Exercise: change in volume per atom and substitution energy for a set of point defects in crystals that contain oxygen

The change in volume per atom and substitution energy of 14 point defects in crystals that contain oxygen appear in the table that follows. They come from calculations with MACE-MPA-0, carried out in MACE.

\begin{tabular}{lrrrr}
\hline
crystal & crystal structure & defect & change in volume (\%) & substitution energy (eV) \\
\hline
LaYAl2O6 & R32 & Zr-doped, cell of 40 atoms & -0.563 & 1.988 \\
Ir3RuO8 & Cmmm & Bi-doped, cell of 24 atoms & 4.401 & -0.024 \\
PbO2 & Pbcn & In-doped, cell of 24 atoms & -1.331 & -0.761 \\
ZrSiO4 & I4\_1/a & In-doped, cell of 60 atoms & 2.722 & 5.637 \\
RuO2 & P4\_2/mnm & Nb-doped, cell of 24 atoms & 1.498 & -4.192 \\
Ba2HfTiO6 & Fm-3m & Rb-doped, cell of 40 atoms & -0.225 & 3.641 \\
TiSi2O6 & C2 & Ga-doped, cell of 36 atoms & -2.969 & 5.209 \\
LaLuO3 & P3m1 & Hf-doped, cell of 30 atoms & -0.750 & 0.542 \\
Al2O3 & R-3c & Er-doped, cell of 40 atoms & 3.697 & 0.284 \\
Zr4O & Pm-3m & C-doped, cell of 35 atoms & 0.835 & 4.567 \\
InGaZnO4 & R3m & Na-doped, cell of 49 atoms & 0.254 & 2.337 \\
MgGa2O4 & Imma & In-doped, cell of 56 atoms & 1.490 & 1.048 \\
ZrHfO4 & Pban & Y-doped, cell of 24 atoms & 2.464 & 1.336 \\
Ba2ZrTiO6 & Fm-3m & Hf-doped, cell of 40 atoms & -0.446 & -0.682 \\
\hline
\end{tabular}

The substitution energy is highest for In-doped ZrSiO4 (5.637 eV) and lowest for Nb-doped RuO2 (-4.192 eV). Setting the change in volume per atom against the substitution energy, we find no consistent pattern in these crystals. Compare Nb-doped RuO2 and In-doped MgGa2O4. Their changes in volume per atom are nearly equal (1.498 % and 1.490 %), whereas the substitution energy is -4.192 eV for the one and 1.048 eV for the other.

Each defect is neutral, and its energy is given for atoms exchanged with the pure elements.